# Crystals that contain nickel and their density of states near the Fermi level and maximum atomic spin moment

The table below lists the density of states near the Fermi level and maximum atomic spin moment of 9 crystals that contain nickel, as calculated with PBEsol in VASP.

| crystal | DOS within 0.2 eV of the Fermi level (states/eV per atom) | max. spin moment of an atom (μB) |
|---|---|---|
| Mn2GaCdNi4 (R-3m) | 0.735 | 3.374 |
| CoNiMo (I4mm) | 1.171 | 0.782 |
| MnAlInNi (P4/mmm) | 0.541 | 2.411 |
| FeNi (Fmmm) | 0.896 | 2.576 |
| FeNi3Ir3Ge (P4mm) | 1.040 | 2.503 |
| CoNiPd2 (P3m1) | 1.236 | 1.902 |
| Ta4Co4NiRu (P4/mmm) | 1.081 | 1.183 |
| Mn2Ni4AuSi (R-3m) | 0.700 | 3.307 |
| GaNi2Ru (Heusler) | 1.423 | 0.574 |

The density of states near the Fermi level and the maximum atomic spin moment tend to move in opposite directions: where the density of states near the Fermi level is higher, the maximum atomic spin moment is usually smaller. Mn2GaCdNi4 and MnAlInNi form an exception: with density of states near the Fermi level values of 0.735 states/eV per atom and 0.541 states/eV per atom, the maximum atomic spin moment of Mn2GaCdNi4 (3.374 μB) is larger than that of MnAlInNi (2.411 μB).